The table lists the Fermi velocity and density of states near the Fermi level of 6 crystals of two elements, calculated with PBEsol in CP2K. Before these calculations, the structures had been relaxed with another method, PBE+D3(BJ). One column is not a calculated result: the mean atomic mass, which is fixed by the formula.

| crystal | structure | mean Fermi velocity (×10⁵ m/s) | mean atomic mass (u) | DOS within 0.2 eV of the Fermi level (states/eV per atom) |
|---|---|---|---|---|
| PtTe | NiAs type | 6.54 | 161.3 | 0.56 |
| PtTe | rock salt | 11.33 | 161.3 | 0.53 |
| PtTe | R-3m | 8.43 | 161.3 | 0.47 |
| TiSe2 | CdI2 type | 4.37 | 68.6 | 0.32 |
| PdS2 | CdI2 type | 4.28 | 56.8 | 0.32 |
| PtSe2 | CdI2 type | 4.73 | 117.7 | 0.24 |

The density of states near the Fermi level ranges from 0.24 states/eV per atom for PtSe2 to 0.56 states/eV per atom for PtTe (NiAs type). A higher mean atomic mass mostly goes with a higher density of states near the Fermi level in this table.

PtSe2 goes against this tendency. Its mean atomic mass is higher than that of PdS2 (117.7 u against 56.8 u), yet its density of states near the Fermi level, 0.24 states/eV per atom, is lower than the 0.32 states/eV per atom of PdS2. For the 3 crystals that contain tellurium, the density of states near the Fermi level averages 0.52 states/eV per atom. The other crystals average 0.29 states/eV per atom.